## Calculated distance to the site's neighbours and maximum gap near the Fermi level of point defects in crystals that contain oxygen

Listed here are 16 point defects in crystals that contain oxygen with their distance to the site's neighbours and maximum gap near the Fermi level. All values were calculated with PBEsol in VASP.

<table>
<tr><th>crystal</th><th>crystal structure</th><th>defect</th><th>mean distance to neighbours (Å)</th><th>max. gap near the Fermi level (eV)</th></tr>
<tr><td>ZnO</td><td>wurtzite</td><td>As-doped, cell of 36 atoms</td><td>2.32</td><td>0.263</td></tr>
<tr><td>CuRhO2</td><td>R-3m</td><td>Ni-doped, cell of 28 atoms</td><td>1.81</td><td>0.365</td></tr>
<tr><td>MgCd3O4</td><td>P-43m</td><td>8.33% Y</td><td>2.14</td><td>0.440</td></tr>
<tr><td>Ag2CO3</td><td>P2_1/m</td><td>Mg-doped, cell of 36 atoms</td><td>2.00</td><td>0.476</td></tr>
<tr><td>Li4H8Br3ClO4</td><td>Pm</td><td>12.5% Ni</td><td>2.03</td><td>0.491</td></tr>
<tr><td>WO3</td><td>P6/mmm</td><td>16.7% Nb</td><td>1.96</td><td>0.628</td></tr>
<tr><td>Ta2NbVO10</td><td>Pm</td><td>5% N</td><td>1.88</td><td>0.849</td></tr>
<tr><td>PbTiO3</td><td>P4mm</td><td>12.5% Ga</td><td>2.54</td><td>0.987</td></tr>
<tr><td>NaRhO2</td><td>R-3m</td><td>Ni-doped, +0.75% biaxial strain in the (0001) plane, cell of 28 atoms</td><td>2.09</td><td>1.207</td></tr>
<tr><td>TaNbAl2O8</td><td>Cm</td><td>4.17% P</td><td>2.36</td><td>1.508</td></tr>
<tr><td>Li2ZrTeO6</td><td>R3</td><td>Se-doped, cell of 40 atoms</td><td>1.83</td><td>2.132</td></tr>
<tr><td>BaTiO3</td><td>R3m</td><td>14.3% In</td><td>2.14</td><td>2.470</td></tr>
<tr><td>NaGaSi2O6</td><td>C2/c</td><td>Ge-doped, cell of 40 atoms</td><td>2.08</td><td>3.085</td></tr>
<tr><td>ZrHfO4</td><td>Cmmm</td><td>In-doped, cell of 24 atoms</td><td>2.16</td><td>3.581</td></tr>
<tr><td>HfO2</td><td>P2_1/c</td><td>25% Zr</td><td>2.15</td><td>3.809</td></tr>
<tr><td>Li8HfO6</td><td>R-3</td><td>8.33% N</td><td>2.11</td><td>3.868</td></tr>
</table>

In this set of crystals, the maximum gap near the Fermi level does not follow the distance to the site's neighbours in any clear way. A close match in distance to the site's neighbours does not mean a close match in maximum gap near the Fermi level: Ni-doped NaRhO2 and Ge-doped NaGaSi2O6 have 2.09 Å and 2.08 Å, but 1.207 eV and 3.085 eV.